### Computed Debye temperature, Young's modulus and formation energy of crystals of space group Pm-3m that contain carbon

This table gives the Debye temperature, Young's modulus and formation energy of 16 crystals of space group Pm-3m that contain carbon. The values are results of calculations with PBEsol in VASP 6.6.1.

```
crystal,elastic Debye temperature (K),Young's modulus (GPa),formation energy (eV/atom)
TiTa3C4,646.64,563.3,-0.78
V4CN3,920.98,508.7,-1.03
Hf4C3N,567.75,488.9,-1.32
Ti3VC4,957.50,486.2,-0.82
Zr3TaC4,674.86,465.4,-0.88
ZrHf3C4,577.63,449.6,-1.01
ZrTi3C4,854.73,435.7,-0.84
Zr3HfC4,653.10,424.6,-0.96
Sc4CN3,839.71,340.2,-1.60
Mn3InC,554.53,303.8,-0.05
In4CN3,473.77,236.0,0.49
YRh3C,417.40,234.0,-0.53
CdNi3C,423.25,193.1,-0.04
MgNi3C,474.74,173.6,-0.17
Y3TlC,358.96,159.7,-0.56
Ta3InC,105.80,25.3,-0.04
```

On the whole, the formation energy is lower where the Debye temperature is higher. This is a tendency, not a law. Not every pair follows this. Ti3VC4 has a Debye temperature of 957.50 K, and Hf4C3N one of 567.75 K. The formation energy of Ti3VC4 is higher, however, at -0.82 eV/atom compared with -1.32 eV/atom. Consider the 3 crystals that contain indium. Their mean formation energy is 0.13 eV/atom. The remaining crystals average -0.81 eV/atom.